**Calculated density and volume per atom of crystals that contain tungsten**

For 7 crystals that contain tungsten, density and volume per atom were computed at the PBE level using VASP and are summarized in the table. Unlike the other columns, the mean atomic mass follows from the chemical formula rather than from calculation.

| crystal | structure | density (g/cm³) | mean atomic mass (u) | volume per atom (Å³) |
|---|---|---|---|---|
| KW | CsCl type | 7.27 | 111 | 25.451 |
| Ta2W2C3N | Fmm2 | 14.81 | 97 | 10.926 |
| WMoC | P2_1/c | 12.83 | 97 | 12.586 |
| TaWMo2As2P2 | Pm | 10.11 | 96 | 15.770 |
| ZrW2N3 | P-3m1 | 12.83 | 83 | 10.805 |
| TiTaWN3 | Cm | 12.21 | 76 | 10.304 |
| WGeC2 | P3m1 | 9.13 | 70 | 12.749 |

Crystals with a larger volume per atom tend to have a lower density. Compared with TiTaWN3, Ta2W2C3N has a larger volume per atom (10.926 Å³ against 10.304 Å³), while its density is higher (14.81 g/cm³ against 12.21 g/cm³). Although Ta2W2C3N has the larger volume per atom, it is denser than TiTaWN3 because its atoms are heavier on average (97 u against 76 u). Density being the mean atomic mass over the volume per atom, the mass difference outweighs the volume difference. KW has the largest volume per atom in the table (25.451 Å³), and TiTaWN3 has the smallest volume per atom (10.304 Å³). The volume per atom averages 10.678 Å³ over the 3 entries that contain nitrogen and 16.639 Å³ over all other entries. Volume per atom is almost the same for WMoC and WGeC2 (12.586 Å³, 12.749 Å³), whereas their density values are 12.83 g/cm³ and 9.13 g/cm³.